The table below lists the band gaps of 8 crystals that contain nitrogen, calculated with LDA in ABINIT 10.8.3. Before these calculations, the structures had been relaxed with r2SCAN. The mean atomic mass is given by the formula alone, so it is not a calculated result.

```json
[
  {"crystal": "ZrHf2W3N6", "structure": "P3", "band gap (eV)": 0.0, "mean atomic mass (u)": 90},
  {"crystal": "Sr6BiSbN2", "structure": "Fm-3m", "band gap (eV)": 0.3, "mean atomic mass (u)": 88},
  {"crystal": "ZrWN2", "structure": "P-6", "band gap (eV)": 0.0, "mean atomic mass (u)": 76},
  {"crystal": "InN", "structure": "wurtzite", "band gap (eV)": 0.0, "mean atomic mass (u)": 64},
  {"crystal": "GaN", "structure": "wurtzite", "band gap (eV)": 1.9, "mean atomic mass (u)": 42},
  {"crystal": "Ti2N2O", "structure": "I4/mmm", "band gap (eV)": 0.6, "mean atomic mass (u)": 28},
  {"crystal": "AlN", "structure": "wurtzite", "band gap (eV)": 4.3, "mean atomic mass (u)": 20},
  {"crystal": "BN", "structure": "zinc blende", "band gap (eV)": 4.4, "mean atomic mass (u)": 12}
]
```

Looking down the columns, the crystals with the larger band gap usually have the lower mean atomic mass. Compare Sr6BiSbN2 and InN: the band gap is larger for Sr6BiSbN2 (0.3 eV, against 0.0 eV), but the mean atomic mass is higher (88 u, against 64 u). In the series AlN 4.3 eV, GaN 1.9 eV, InN 0.0 eV, only one element changes, moving down a group of the periodic table, and the band gap falls at every step.